### Results for point defects in crystals that contain phosphorus: maximum gap near the Fermi level and defect formation energy

The calculations used PBEsol as implemented in ABINIT. They were carried out for 8 point defects in crystals that contain phosphorus. The table gives the resulting maximum gap near the Fermi level and defect formation energy.

```
crystal      crystal structure                                                                        defect  max. gap near the Fermi level (eV)  defect formation energy (eV)
Al2InP3                   Imm2                           P vacancy (next to 2 Al and 2 In), cell of 29 atoms                                 0.9                         3.050
Zn3P2S8                  P-4n2                                     S vacancy (3-fold site), cell of 25 atoms                                 1.8                         1.949
Ga5As4P                    R3m                              P-on-As antisite (site 4 of 4), cell of 30 atoms                                 0.6                        -0.174
Al3Ga2As2P3                 Cm                    As-on-Ga antisite (next to 2 As and 2 P), cell of 30 atoms                                 0.6                         2.157
GaBAsP                     R3m  B-on-As antisite, −1.2% biaxial strain in the (0001) plane, cell of 28 atoms                                 0.3                         2.421
InP                zinc blende                                             Li interstitial, cell of 33 atoms                                 0.6                         0.109
CuP2                    P2_1/c                                     P vacancy (4-fold site), cell of 23 atoms                                 0.2                         2.430
PtP2                      Pa-3                                             Li interstitial, cell of 25 atoms                                 1.0                         1.662
```

Sorted by maximum gap near the Fermi level, the table starts with the P vacancy in CuP2 at 0.2 eV. It ends with the S vacancy in Zn3P2S8 at 1.8 eV. A crystal's defect formation energy gives no clear hint of its maximum gap near the Fermi level in this set. The energies are for neutral defects. The pure elements serve as the source and sink of exchanged atoms.